## Table of minimum direct gap and effective electron mass for crystals of two elements

We calculate the minimum direct gap and effective electron mass of 13 crystals of two elements with LDA in Elk, and the table below gives the results. These calculations start from structures that we relax beforehand with r2SCAN. We add the mean atomic mass from the formula. It is not a result of the calculations.

| crystal | minimum direct gap (eV) | mean atomic mass (u) | electron mass (mₑ) |
|---|---|---|---|
| Na3Sb (P6_3/mmc) | 0.34 | 48 | 0.05 |
| Na3Sb (Fm-3m) | 0.37 | 48 | 0.04 |
| CdS (zinc blende) | 0.81 | 72 | 0.09 |
| InF (rock salt) | 0.84 | 67 | 0.17 |
| TlF (rock salt) | 1.88 | 112 | 0.27 |
| MgSe (rock salt) | 2.30 | 52 | 0.28 |
| SrSe (rock salt) | 2.65 | 83 | 0.38 |
| CaSe (rock salt) | 2.83 | 60 | 0.39 |
| CaS (rock salt) | 2.98 | 36 | 0.41 |
| CdF2 (fluorite) | 3.27 | 50 | 0.37 |
| MgS (rock salt) | 3.52 | 28 | 0.34 |
| CsCl (rock salt) | 4.51 | 84 | 0.40 |
| CsF (rock salt) | 5.47 | 76 | 0.40 |

Na3Sb (P6_3/mmc) gives the smallest minimum direct gap we find in this table, 0.34 eV, while CsF gives the largest minimum direct gap, 5.47 eV. In most cases, a larger minimum direct gap goes with a larger effective electron mass. MgS and CaSe go against this tendency: MgS has the larger minimum direct gap (3.52 eV against 2.83 eV), yet its effective electron mass is smaller, 0.34 mₑ against 0.39 mₑ. The minimum direct gap goes up at some steps and down at others in the series MgSe 2.30 eV, CaSe 2.83 eV, SrSe 2.65 eV.